This table covers 15 crystals that contain oxygen. The columns give maximum atomic spin moment and degree of spin polarisation near the Fermi level, calculated with revPBE using SIESTA. Before these calculations, the structures had been relaxed with PBE. The mean atomic mass is not a result of the calculations. It follows from the formula.

| crystal | structure | max. spin moment of an atom (μB) | mean atomic mass (u) | degree of spin polarisation (%) |
|---|---|---|---|---|
| MnFeSb2O6 | R3 | 3.656 | 45.03 | 37.16 |
| TiNbO4 | Imm2 | 0.416 | 34.13 | 63.62 |
| MnIn2FeO6 | R3 | 3.636 | 43.64 | 70.53 |
| CuHgC2O6 | R-3 | 0.571 | 38.42 | 99.17 |
| BaSrRu2O6 | Amm2 | 0.385 | 52.31 | 8.70 |
| VAuO2 | R-3m | 0.998 | 69.98 | 87.20 |
| Ba2NbFeO6 | P4/mmm | 3.619 | 51.94 | 56.29 |
| HfVO4 | Cmmm | 1.030 | 48.90 | 100.00 |
| TiTaO4 | I-4m2 | 0.689 | 48.80 | 89.86 |
| TiNbO4 | I-4m2 | 0.486 | 34.13 | 77.65 |
| Ba2MnCoO6 | P4/mmm | 2.491 | 48.45 | 24.61 |
| Ba2CaOsO6 | Fm-3m | 1.110 | 60.10 | 80.51 |
| LiNiO2 | R-3m | 0.787 | 24.41 | 100.00 |
| Sr2RuO4 | I4/mmm | 0.243 | 48.62 | 10.58 |
| Sr2HfRuO6 | I4/m | 1.345 | 55.08 | 99.02 |

With a mean atomic mass of 52.31 u, BaSrRu2O6 nearly matches Ba2NbFeO6 at 51.94 u. The degree of spin polarisation near the Fermi level is 8.70 % for BaSrRu2O6 but 56.29 % for Ba2NbFeO6. Knowing the mean atomic mass of a crystal here says little about its degree of spin polarisation near the Fermi level. Averaged over the 3 crystals that contain strontium, the degree of spin polarisation near the Fermi level is 39.43 %. The remaining crystals give 73.88 %.